### Table of mean nearest-neighbour distance and density of states near the Fermi level: crystals of space group F-43m

The table lists mean nearest-neighbour distance and density of states near the Fermi level for 12 crystals of space group F-43m. All values were calculated with rev-vdW-DF2 in CP2K.

```
crystal  mean nearest-neighbour distance (Å)  DOS within 0.2 eV of the Fermi level (states/eV per atom)
Li2AgSn                                2.867                                                      0.276
Li2InAg                                2.852                                                      0.326
Li2CdAg                                2.841                                                      0.375
ZnPt2Sn                                2.820                                                      0.500
Cu2AgSn                                2.796                                                      0.235
Li2PdSb                                2.773                                                      0.332
Zn2AlAg                                2.766                                                      0.380
TaW2Mo                                 2.762                                                      0.430
Li2PtSb                                2.762                                                      0.320
Li2AlPd                                2.635                                                      0.370
Li2ZnIr                                2.589                                                      0.317
Li2GaIr                                2.589                                                      0.295
```

In this table, mean nearest-neighbour distance and density of states near the Fermi level show no clear relation.